# Minimum direct gap and surface energy of films that contain carbon, calculated values

For this sheet I ran r2SCAN calculations in the unnamed code on 11 films that contain carbon. The table gives the resulting minimum direct gap and surface energy.

| crystal | crystal structure | film | minimum direct gap (eV) | surface energy (J/m²) |
|---|---|---|---|---|
| CsCN(010) | Amm2 | 11.5 Å | 5.29 | 0.16 |
| RbSrCO3F(11-20) | P-6m2 | 10.5 Å | 4.30 | 0.51 |
| ZnCN2(110) | I-42d | 9.3 Å | 4.02 | 0.41 |
| Na5LiC6(010) | Imm2 | 18.2 Å | 3.64 | 0.45 |
| CaC2(001) | I4/mmm | 9.5 Å | 2.12 | 0.71 |
| Hf2CN4(11-20) | P-3m1 | 3.5 Å | 1.94 | 1.30 |
| Mg2C(110) | antifluorite | 15.3 Å | 0.93 | 1.50 |
| In2CS(11-20) | R3m | 5.8 Å | 0.61 | 0.96 |
| SrB2C2(101) | I4/mcm | 8.9 Å | 0.60 | 1.23 |
| Si3Ge2SnC2(11-20) | P3m1 | 7.2 Å | 0.55 | 0.88 |
| Ga2CO(11-20) | R3m | 9.9 Å | 0.21 | 1.21 |

Crystals with a higher surface energy mostly have a smaller minimum direct gap. Not every pair follows this. For Hf2CN4(11-20) the surface energy is 1.30 J/m² and for Si3Ge2SnC2(11-20) it is 0.88 J/m², so Hf2CN4(11-20) has the higher surface energy, yet the minimum direct gap of Hf2CN4(11-20), 1.94 eV, is larger than that of Si3Ge2SnC2(11-20), 0.55 eV.